Computed net spin moment per atom and mean nearest-neighbour distance for crystals that contain manganese

Each row of the table is one of 7 crystals that contain manganese. The columns give the net spin moment per atom and mean nearest-neighbour distance. These are results of mBEEF calculations in VASP 6.6.1.

\begin{tabular}{lrr}
\hline
crystal & net moment per atom (μB) & mean nearest-neighbour distance (Å) \\
\hline
Mn2AlAgO4 (I-42m) & 1.250 & 1.92 \\
Mn2C (I4/mcm) & 1.378 & 2.12 \\
Ti2MnAl2FePd2 (P-4m2) & 0.118 & 2.60 \\
MnNi4Ge3 (Im-3m) & 0.558 & 2.50 \\
MnIr (P4/mmm) & 0.000 & 2.62 \\
MnCo2Ge (Heusler) & 1.252 & 2.45 \\
MnAlCdAgO4 (I-4) & 0.625 & 1.94 \\
\hline
\end{tabular}

MnIr has the largest mean nearest-neighbour distance, with 2.62 Å. Mn2AlAgO4 has the smallest, with 1.92 Å. Compare the mean nearest-neighbour distance with the net spin moment per atom. Where the mean nearest-neighbour distance is larger, the net spin moment per atom tends to be smaller.

The tendency does not hold for Mn2C and Mn2AlAgO4. The mean nearest-neighbour distance of Mn2C is 2.12 Å, that of Mn2AlAgO4 is 1.92 Å. The net spin moment per atom of Mn2C is 1.378 μB, that of Mn2AlAgO4 is 1.250 μB, so it is larger for Mn2C. The mean nearest-neighbour distance of Mn2AlAgO4 is 1.92 Å, close to the 1.94 Å of MnAlCdAgO4. Yet the net spin moment per atom of Mn2AlAgO4 is 1.250 μB, while that of MnAlCdAgO4 is 0.625 μB.